Below are 11 crystals that contain oxygen. Their band gaps were calculated with LDA (VWN). The program was FLEUR. These calculations start from structures relaxed with PBE+D3(BJ). Note the difference between the columns. The mean atomic mass follows from the formula, not from the calculations.

```
crystal	structure	mean atomic mass (u)	band gap (eV)
In2CdSnO4	P-3m1	65.6	0.00
NbSeO	P6_3mc	62.6	0.00
HfO2	CdI2 type	70.2	4.35
Sn3PbO4	Amm2	78.4	0.21
SnO	Pmn2_1	67.4	1.25
SnPbO2	P4mm	89.5	0.60
HfIn2CdO4	P-3m1	73.1	0.00
ZrO2	CdI2 type	41.1	3.82
CdSnO2	I4mm	65.8	0.59
Sr2CaCu2Bi2O8	I4/mmm	59.2	0.00
CuSnO2	P4mm	53.6	0.00
```

A similar band gap does not mean a similar mean atomic mass. SnPbO2 and CdSnO2 show this. Their band gaps are 0.60 eV and 0.59 eV, their mean atomic masses 89.5 u and 65.8 u. Compare the band gap with the mean atomic mass. No clear pattern appears.

The band gaps here come from LDA (VWN). Such band gaps are usually smaller than measured ones.